Ionisation energy, electron affinity and minimum direct gap of films with (110) faces

For 18 films with (110) faces, the table gives the ionisation energy, electron affinity and minimum direct gap as calculated with HSE06@PBE in GPAW. Structures were not relaxed with the method used here but earlier, with r2SCAN.

| crystal | crystal structure | film | ionisation energy (eV) | electron affinity (eV) | minimum direct gap (eV) |
|---|---|---|---|---|---|
| GaP(110) | zinc blende | 17.5 Å | 5.7 | 3.98 | 2.4 |
| ZnSiP2(110) | I-42d | 7.6 Å | 6.0 | 4.37 | 1.8 |
| Li2S(110) | antifluorite | 22.1 Å | 6.1 | 1.71 | 4.4 |
| Cs2PtBr6(110) | Fm-3m | 11.3 Å | 7.1 | 4.74 | 2.4 |
| PbS(110) | rock salt | 12.5 Å | 4.9 | 3.23 | 1.7 |
| ZrO2(110) | I4_1/amd | 4.2 Å | 6.5 | 1.83 | 4.7 |
| ZnS(110) | zinc blende | 15.4 Å | 6.9 | 3.39 | 3.5 |
| GaAgSe2(110) | I-42d | 4.2 Å | 6.7 | 3.49 | 3.5 |
| AlSb(110) | zinc blende | 6.6 Å | 5.2 | 4.61 | 1.1 |
| TaAlO4(110) | I4_1md | 9.2 Å | 9.1 | 4.14 | 5.0 |
| AlN(110) | zinc blende | 9.3 Å | 6.6 | 2.65 | 4.2 |
| SiGeO4(110) | I4_1md | 8.6 Å | 9.8 | 4.86 | 5.0 |
| SrMgSe2(110) | P4/mmm | 8.9 Å | 5.1 | 3.29 | 1.8 |
| Cd3TeSe2(110) | Cmc2_1 | 4.3 Å | 6.3 | 3.40 | 2.9 |
| CsKF2(110) | P4/mmm | 11.4 Å | 6.9 | 0.64 | 6.2 |
| MgTe2(110) | Pa-3 | 12.4 Å | 5.2 | 3.57 | 1.7 |
| SiGe(110) | zinc blende | 9.8 Å, H-capped | 4.8 | 3.14 | 1.7 |
| SrCaOsH6(110) | F-43m | 10.4 Å | 4.8 | 1.70 | 3.1 |

- Looking at the minimum direct gap column, the largest value belongs to CsKF2(110) (6.2 eV) and the smallest to AlSb(110) (1.1 eV).
- A higher ionisation energy mostly goes with a larger minimum direct gap in this table.
- Compare Cs2PtBr6(110) with Li2S(110). The ionisation energy of Cs2PtBr6(110) is higher (7.1 eV against 6.1 eV), while its minimum direct gap is smaller (2.4 eV against 4.4 eV).
- Another case to look at is ZnSiP2(110) compared with SrCaOsH6(110). Although ZnSiP2(110) has the higher ionisation energy of the two, at 6.0 eV against 4.8 eV, its minimum direct gap is smaller: 1.8 eV for ZnSiP2(110), 3.1 eV for SrCaOsH6(110).